**Calculated band gap, electron affinity and ionisation energy for single layers that contain tellurium**

This table holds band gap, electron affinity and ionisation energy for 10 single layers that contain tellurium, each obtained from HSE06 calculations run in VASP. Structures were relaxed beforehand with r2SCAN+D3(BJ).

| crystal | band gap (eV) | electron affinity (eV) | ionisation energy (eV) |
|---|---|---|---|
| Sb2Te3 | 1.1 | 4.2 | 5.25 |
| CrGeTe3 | 1.0 | 4.3 | 5.28 |
| CrSiTe3 | 1.0 | 4.3 | 5.32 |
| Sb6Te7Se2 | 1.0 | 4.3 | 5.36 |
| MoTeSe | 1.7 | 3.7 | 5.37 |
| Bi2Te3 | 1.4 | 4.3 | 5.77 |
| InTe | 2.2 | 3.6 | 5.83 |
| Bi2Te2S | 1.5 | 4.4 | 5.84 |
| ThTe3 | 1.5 | 4.5 | 5.96 |
| ThTe2I2 | 2.2 | 3.7 | 5.99 |

Where the ionisation energy is higher, the band gap is usually larger too. Compare CrSiTe3 with Sb2Te3: ionisation energy 5.32 eV and 5.25 eV, band gap 1.0 eV and 1.1 eV. Here the higher ionisation energy comes with the smaller band gap. Similar ionisation energy does not mean similar band gap: Sb6Te7Se2 and MoTeSe have 5.36 eV and 5.37 eV, yet 1.0 eV and 1.7 eV.